Overview of the formation energy and volume per atom of crystals of space group P3m1 that contain germanium

This table gives the formation energy and volume per atom of 10 crystals of space group P3m1 that contain germanium. All values were calculated with PBEsol using VASP.

```
crystal,formation energy (eV/atom),volume per atom (Å³)
ZrSi2GeO8,-2.6250,21.0
TiSi2GeO8,-2.5666,19.6
La2Zn3Ni3PdGe3,-0.4915,16.5
Co5Ni2Si2Ge2,-0.3574,11.3
ZrSi4Ge2C3,0.0283,14.0
Ge7Pb,0.1211,24.8
TaSi7Ge4C4,0.2371,14.7
TaGe2B,0.2812,16.7
Ti3SiGe4,0.4699,23.7
Ge3Sn2C3,0.7434,15.9
```

The formation energy ranges from -2.6250 eV/atom for ZrSi2GeO8 to 0.7434 eV/atom for Ge3Sn2C3. The formation energies show no clear dependence on the volumes per atom in this table. The mean formation energy is 0.3363 eV/atom among the 3 crystals that contain carbon and -0.7383 eV/atom among the others.